The table below lists the surface energy and electron affinity of 12 films that contain barium. All values were calculated with r2SCAN in VASP 6.6.1.

| crystal | crystal structure | film | surface energy (J/m²) | electron affinity (eV) |
|---|---|---|---|---|
| BaSrO2(11-20) | P-6m2 | 5.5 Å | 0.95 | 1.062 |
| BaZn2P2(100) | I4/mmm | 4.0 Å | 0.66 | 2.027 |
| BaHfAs2(11-20) | R-3m | 4.0 Å | 0.56 | 2.679 |
| BaZrS3(100) | Pnma | 7.1 Å | 0.54 | 4.220 |
| Ba3P4(010) | Fdd2 | 13.8 Å | 0.52 | 2.179 |
| BaH2(100) | Pnma | 16.6 Å | 0.43 | 1.735 |
| Ba2S3(110) | I4_1md | 4.2 Å | 0.38 | 2.151 |
| BaNiF4(010) | Cmc2_1 | 7.2 Å | 0.35 | 4.106 |
| Ba2Si(111) | antifluorite | 18.5 Å | 0.35 | 1.573 |
| BaTiAg2S4(010) | I222 | 10.5 Å | 0.28 | 4.591 |
| BaCl2(111) | fluorite | 12.5 Å | 0.22 | 1.343 |
| BaTeO3(001) | P2_1/m | 6.8 Å | 0.19 | 1.241 |

For these crystals, the electron affinity was not a useful guide to the surface energy, as the two showed no clear relation. Of the crystals in the table, BaSrO2(11-20) had the highest surface energy, at 0.95 J/m², and BaTeO3(001) the lowest, at 0.19 J/m².